# Calculated distance to the site's neighbours and change in volume per atom of cobalt-doped crystals

Calculations with PBE in the unnamed plane-wave code were carried out for 8 cobalt-doped crystals. The table gives the resulting distance to the site's neighbours and change in volume per atom.

| crystal | crystal structure | defect | mean distance to neighbours (Å) | change in volume (%) |
|---|---|---|---|---|
| Ti2AlPt2P | R3m | Co-doped, cell of 24 atoms | 2.4419 | −2.22 |
| ZrTi2PdSi4 | Pm | Co-doped, cell of 32 atoms | 2.4676 | −1.70 |
| Ni2PdPtSi4 | Pm | Co-doped, cell of 32 atoms | 2.5114 | −1.73 |
| AgI | zinc blende | Co-doped, cell of 32 atoms | 2.6339 | −1.45 |
| Cu2Sb | P4/nmm | Co-doped, −1.5% biaxial strain in the (001) plane, cell of 24 atoms | 2.6881 | −0.68 |
| Os | hcp | Co-doped, cell of 36 atoms | 2.7064 | −0.62 |
| TiPt | Pmma | Co-doped, cell of 32 atoms | 2.7470 | −0.85 |
| Pd2Pt | P-3m1 | Co-doped, cell of 24 atoms | 2.7521 | −0.80 |

The largest change in volume per atom in the table belongs to Co-doped Os (−0.62 %), the smallest to Co-doped Ti2AlPt2P (−2.22 %). Crystals with a larger change in volume per atom tend to have a larger distance to the site's neighbours as well, although the relation is not strict.

The tendency does not hold for Co-doped Cu2Sb and Co-doped TiPt: with −0.68 % the change in volume per atom of Co-doped Cu2Sb is larger than the −0.85 % of Co-doped TiPt, while the distance to the site's neighbours of Co-doped Cu2Sb, 2.6881 Å, is smaller than that of Co-doped TiPt, 2.7470 Å. For the 3 crystals that contain titanium, the change in volume per atom averages −1.59 %. The corresponding figure for the other crystals is −1.06 %.